### The distance to the site's neighbours and change in volume per atom of phosphorus-doped crystals that contain oxygen from calculation

We start with 14 phosphorus-doped crystals that contain oxygen. Their distance to the site's neighbours and change in volume per atom were calculated with CHGNet 0.3.0 in the chgnet package, and the table shows the results.

```
crystal	crystal structure	defect	mean distance to neighbours (Å)	change in volume (%)
Al2CO	P-6m2	P-doped, cell of 32 atoms	2.339	8.0
K2Si2Pb2O7	P-3	P-doped, cell of 26 atoms	2.395	6.0
Li3NbO4	I-43m	P-doped, cell of 32 atoms	2.488	5.4
LiCrO2	R-3m	P-doped, cell of 28 atoms	2.330	5.3
CaTiO3	Pnma	P-doped, cell of 40 atoms	2.272	5.2
ZnO	zinc blende	P-doped, cell of 32 atoms	2.268	4.4
TiO2	P4_2/mnm	P-doped, cell of 24 atoms	2.384	3.9
MgZnCdO3	P3m1	P-doped, cell of 36 atoms	2.511	3.1
Zn2CdO3	P6_3mc	P-doped, cell of 36 atoms	2.444	2.8
Si2N2O	Cmc2_1	P-doped, cell of 30 atoms	2.125	2.1
ZrO2	P2_1/c	P-doped, cell of 24 atoms	2.530	1.8
AlGaO3	Cc	P-doped, cell of 40 atoms	2.295	1.8
Ga2O3	C2/m	P-doped, cell of 40 atoms	1.999	1.1
Ca3SnO	Pm-3m	P-doped, cell of 40 atoms	3.361	-1.7
```

The distance to the site's neighbours and the change in volume per atom seem to vary independently in this set of crystals, with no clear pattern linking them. P-doped Al2CO and P-doped AlGaO3 have nearly the same distance to the site's neighbours, 2.339 Å and 2.295 Å, but clearly different values of change in volume per atom: 8.0 % and 1.8 %.